Calculated values of mean nearest-neighbour distance, minimum direct gap and ionisation energy for films with (001) faces

We calculated the mean nearest-neighbour distance, minimum direct gap and ionisation energy of 12 films with (001) faces with LDA as implemented in SIESTA 5.4.2, and the values are collected in the table.

```
crystal          crystal structure                     film  mean nearest-neighbour distance (Å)  minimum direct gap (eV)  ionisation energy (eV)
MgO(001)                 rock salt                    8.4 Å                                2.082                      4.0                   5.383
Li2TiF6(001)              P4_2/mnm                   17.8 Å                                1.873                      4.6                   8.259
MgGeO3(001)                   Pnma                    9.9 Å                                1.902                      1.8                   6.984
HfSO(001)                    P2_13                    5.6 Å                                2.082                      2.6                   5.891
PbS(001)                 rock salt                   11.8 Å                                2.760                      1.1                   4.559
Ca3Mg2Cl10(001)                  –  10 Å, Mg at the surface                                2.491                      4.8                   7.401
Li3Ag2F5(001)                    –  10 Å, Ag at the surface                                2.011                      0.2                   4.956
ZrTiO4(001)                 I4_1/a                    7.8 Å                                1.873                      3.2                   7.477
SnO2(001)                   rutile                    8.0 Å                                2.015                      0.3                   6.602
CaSO4(001)                    Cmcm                    7.0 Å                                1.617                      6.5                   7.200
SrWO4(001)                  I4_1/a                   11.8 Å                                1.906                      4.1                   7.164
NbInO4(001)                   P2/c                    5.1 Å                                1.904                      2.6                   7.036
```

A tendency was seen for the ionisation energy to be higher in crystals with a larger minimum direct gap. An exception was MgO(001), whose minimum direct gap of 4.0 eV exceeded the 1.8 eV of MgGeO3(001), while its ionisation energy of 5.383 eV was lower than the 6.984 eV of MgGeO3(001). The ionisation energy ranged from 4.559 eV for PbS(001) to 8.259 eV for Li2TiF6(001).